**Computed formation energy, maximum zone-centre phonon frequency without LO shift and minimum optical phonon frequency of crystals that contain caesium**

For 10 crystals that contain caesium, formation energy, maximum zone-centre phonon frequency without LO shift and minimum optical phonon frequency were calculated with LDA in the unnamed plane-wave code and are tabulated below.

| crystal | formation energy (eV/atom) | max. phonon at Γ, no LO shift (cm⁻¹) | min. optical phonon at Γ (cm⁻¹) |
|---|---|---|---|
| Cs2TaNbO6 (P4/mmm) | -2.7218 | 691.0 | -308.57 |
| Cs2RbTaS8 (I-42m) | -0.9749 | 522.9 | 20.28 |
| Cs2MgPbBr6 (Pmm2) | -1.6990 | 306.6 | -47.34 |
| Cs2ZnPbBr6 (Pmm2) | -1.5000 | 250.3 | -117.49 |
| Cs2TiI5Br (I4mm) | -1.5634 | 241.1 | 17.74 |
| Cs2GeI5Br (I4mm) | -1.2124 | 185.1 | 16.87 |
| CsPbBr2Cl (P4/mmm) | -1.5506 | 152.8 | -46.31 |
| CsNa4 (Immm) | 0.0384 | 117.1 | 49.26 |
| CsK4 (C2/m) | 0.0064 | 76.0 | 20.12 |
| CsRb4 (C2/m) | -0.0100 | 49.7 | 14.31 |

CsNa4 has the highest formation energy (0.0384 eV/atom), Cs2TaNbO6 the lowest (-2.7218 eV/atom). A higher formation energy tends to go with a higher minimum optical phonon frequency.

Counter to this, the minimum optical phonon frequency of Cs2ZnPbBr6 (-117.49 cm⁻¹) is lower than that of Cs2TiI5Br (17.74 cm⁻¹), although Cs2ZnPbBr6 has the higher formation energy (-1.5000 eV/atom against -1.5634 eV/atom). Averaged over the 5 crystals that contain bromine, the formation energy is -1.5051 eV/atom. The remaining crystals average -0.7324 eV/atom.

Phonon frequencies listed as negative are imaginary, so the structure in this form is not dynamically stable.